# Results for films with (10-10) faces: electron affinity and ionisation energy

We calculated the electron affinity and ionisation energy of 6 films with (10-10) faces with LDA in CP2K 2026.2 and give the results in the table. All structures used here come from an earlier relaxation with PBEsol.

```
crystal           crystal structure             film  electron affinity (eV)  ionisation energy (eV)
KTlCl2(10-10)                 P-3m1           11.2 Å                   2.857                   6.296
AlN(10-10)                 wurtzite           10.8 Å                   3.140                   5.904
AlInCu2O4(10-10)              P-3m1            8.0 Å                   4.911                   5.279
ZnS(10-10)                   P6_3mc            7.7 Å                   4.233                   5.072
SiC(10-10)                   P6_3mc  5.3 Å, H-capped                   1.873                   5.069
ScGaN2(10-10)                  R-3m            4.5 Å                   3.303                   3.343
```

The highest ionisation energy in the set belongs to KTlCl2(10-10) at 6.296 eV, the lowest to ScGaN2(10-10) at 3.343 eV. The ionisation energies do not follow the electron affinities in any clear way in these data.